Young's modulus and elastic constant C12 of crystals of three elements

Listed below are 20 crystals of three elements, each with its Young's modulus and elastic constant C12, all calculated with PET-OMat-S as implemented in UPET.

| crystal | structure | Young's modulus (GPa) | C12 (GPa) |
|---|---|---|---|
| TiVC2 | P4/mmm | 472.7 | 175.7 |
| TaNbCo4 | F-43m | 290.8 | 146.1 |
| ScTaO4 | I4_1md | 235.1 | 19.4 |
| LuCo3P2 | P6/mmm | 223.6 | 94.1 |
| Mg2TiO4 | spinel | 185.3 | 109.2 |
| CoNi7Si4 | P-3m1 | 171.8 | 222.6 |
| HfSi3C4 | P3m1 | 164.9 | 86.8 |
| Zr4Ni7Ge6 | Im-3m | 160.5 | 117.8 |
| NbMnSb2 | P-3m1 | 127.0 | 57.2 |
| AlCoCu2 | R-3m | 126.3 | 112.3 |
| GeSn4C3 | P-4m2 | 109.7 | 48.8 |
| Al6SbAs5 | P3m1 | 92.9 | 37.8 |
| TiGa5Cu2 | I4/mmm | 88.8 | 54.6 |
| Al4NiCu3 | P4/mmm | 87.9 | 122.6 |
| Ba3SeS2 | P-3m1 | 57.7 | 22.3 |
| Cd5Te2S3 | I-4m2 | 41.6 | 25.1 |
| SrSbH | R3m | 36.3 | 18.2 |
| Ga2NiTe4 | P-42m | 30.7 | 25.6 |
| CdSnTe3 | R3m | 30.2 | 34.4 |
| RbLi4La | P6/mmm | 13.7 | 6.9 |

A higher elastic constant C12 is, for the most part, accompanied by a higher Young's modulus. Al4NiCu3 departs from this tendency. Its elastic constant C12 is higher than that of ScTaO4 (122.6 GPa against 19.4 GPa), yet its Young's modulus is lower (87.9 GPa against 235.1 GPa). At the extremes of the table are CoNi7Si4, whose elastic constant C12 of 222.6 GPa is the highest elastic constant C12 listed, and RbLi4La, whose elastic constant C12 of 6.9 GPa is the lowest elastic constant C12.